The table lists the elastic constant C11 and Young's modulus of 15 elemental crystals, as calculated at the optB88-vdW level with VASP.

| crystal | structure | C11 (GPa) | Young's modulus (GPa) |
|---|---|---|---|
| Pt | fcc | 300.4 | 139.8 |
| Ti | hcp | 174.2 | 114.5 |
| Mo | bcc | 454.0 | 296.5 |
| Mn | bcc | 241.9 | 120.2 |
| Ag | fcc | 117.6 | 75.7 |
| Ni | fcc | 274.5 | 232.8 |
| Te | P3_121 | 39.1 | 42.3 |
| Hf | fcc | 144.6 | 120.3 |
| Al | fcc | 91.6 | 52.9 |
| Si | diamond | 153.2 | 153.8 |
| Ge | P6_3/mmc | 111.4 | 95.4 |
| Rh | fcc | 414.3 | 380.8 |
| Zr | fcc | 117.2 | 85.2 |
| Ta | bcc | 273.8 | 176.2 |
| Cu | fcc | 174.1 | 128.4 |

A higher elastic constant C11 is, in most cases, accompanied by a higher Young's modulus. Mn goes against this: its elastic constant C11 is higher than that of Si (241.9 GPa against 153.2 GPa), yet its Young's modulus is lower (120.2 GPa against 153.8 GPa). For Pt relative to Ta, too, the tendency is not observed. With 300.4 GPa against 273.8 GPa, the elastic constant C11 of Pt is higher, whereas its Young's modulus of 139.8 GPa is lower than the value of 176.2 GPa found for Ta. The elastic constant C11 ranges from 39.1 GPa for Te to 454.0 GPa for Mo.